**Mean nearest-neighbour distance, minimum direct gap and density of crystals that contain tin: calculated values**

Using CP2K 2026.2 and PBE+D3, we determined the mean nearest-neighbour distance, minimum direct gap and density of 13 crystals that contain tin. The table summarizes these results. Whether every crystal considered here can be synthesised was not addressed by these calculations, and some of them are known only in theory.

| crystal | mean nearest-neighbour distance (Å) | minimum direct gap (eV) | density (g/cm³) |
|---|---|---|---|
| SnTe2 (I-42d) | 2.80 | 0.559 | 5.5 |
| SnSeS (P3m1) | 2.67 | 0.932 | 5.1 |
| SnS2 (Fd-3m) | 2.61 | 1.154 | 4.2 |
| SnSe2 (I-42d) | 2.58 | 1.110 | 4.9 |
| BaSnF4 (P4/nmm) | 2.37 | 3.667 | 5.0 |
| ZnCdSn2O4 (I4mm) | 2.11 | 1.129 | 5.6 |
| ZnCdSn2O6 (R3) | 2.09 | 1.061 | 6.7 |
| MgZnSn2O6 (R3) | 2.06 | 1.776 | 5.9 |
| In2GeSnO6 (R3) | 2.03 | 1.544 | 6.5 |
| SnO2 (P3_221) | 1.97 | 1.924 | 4.9 |
| GeSnF8 (C2/m) | 1.88 | 3.206 | 4.3 |
| SnSiO4 (Cmmm) | 1.85 | 1.633 | 5.7 |
| Si3SnO8 (C2) | 1.66 | 3.379 | 3.1 |

- The largest mean nearest-neighbour distance in the table was found for SnTe2, at 2.80 Å, and the smallest for Si3SnO8, at 1.66 Å.
- A larger minimum direct gap was, as a rule, accompanied by a smaller mean nearest-neighbour distance.
- The comparison of BaSnF4 with SnSiO4 ran counter to this: a minimum direct gap of 3.667 eV against 1.633 eV came with a mean nearest-neighbour distance of 2.37 Å against 1.85 Å, so the mean nearest-neighbour distance of BaSnF4 was larger.